Here we turn to 10 films with (11-20) faces. Their surface energy relative to the bulk and H2 and electron affinity, as calculated with PBEsol in VASP, are listed in the table that follows.

| crystal | crystal structure | film | surface energy against bulk and H2 (J/m²) | electron affinity (eV) |
|---|---|---|---|---|
| SiGe2(11-20) | P3m1 | 4.0 Å, H-capped | 0.250 | 2.88 |
| Si2Ge3Sn(11-20) | P3m1 | 4.0 Å, H-capped | 0.227 | 3.00 |
| SiGe3Sn2(11-20) | P3m1 | 4.2 Å, H-capped | 0.310 | 3.21 |
| SiGeSn2(11-20) | R3m | 4.3 Å, H-capped | 0.347 | 3.23 |
| SiSn(11-20) | wurtzite | 8.5 Å, H-capped | 0.314 | 3.28 |
| Si3Sn(11-20) | P3m1 | 8.0 Å, H-capped | 0.134 | 3.30 |
| SiGe2Sn3(11-20) | P3m1 | 4.3 Å, H-capped | 0.266 | 3.37 |
| SiGe3(11-20) | P3m1 | 9.9 Å, H-capped | 0.291 | 3.43 |
| Si(11-20) | P6_3/mmc | 9.6 Å, H-capped | 0.197 | 3.51 |
| Ge(11-20) | R-3 | 11.1 Å, H-capped | 0.448 | 3.94 |

Setting the electron affinity beside the surface energy relative to the bulk and H2, we see no recognizable trend in the values of this table. Compare SiSn(11-20) with Si3Sn(11-20): their electron affinity is almost the same, 3.28 eV against 3.30 eV, while their surface energy relative to the bulk and H2 stands well apart, 0.314 J/m² against 0.134 J/m².